# Table of density, formation energy and mean nearest-neighbour distance for crystals that contain copper

Listed here are 6 crystals that contain copper with their density, formation energy and mean nearest-neighbour distance. The values come from calculations with HSE06, run in the unnamed plane-wave code. Unlike the other columns, the mean atomic mass requires no calculation beyond the formula.

```
crystal	structure	density (g/cm³)	formation energy (eV/atom)	mean atomic mass (u)	mean nearest-neighbour distance (Å)
InCu4Sn2Sb	I4/mmm	7.556	0.217	91.0	2.701
Ni7Cu4PdSn4	Pmmm	9.672	-0.141	77.9	2.607
AlCuPd2	Pmmm	9.126	-0.713	75.8	2.555
Al2GaCu3S6	C2/m	3.708	-0.761	42.2	2.219
SrCu4PbO4	I-4m2	6.801	-1.035	61.3	1.964
AlGaCu2O4	P2/m	5.703	-1.803	36.0	1.879
```

Ranking the table by mean nearest-neighbour distance reproduces its ranking by formation energy exactly. InCu4Sn2Sb shows the highest formation energy in the table (0.217 eV/atom), while AlGaCu2O4 shows the lowest (-1.803 eV/atom). Split by whether they contain aluminium, the crystals give mean formation energies of -1.092 eV/atom for the 3 that do and -0.320 eV/atom for the others.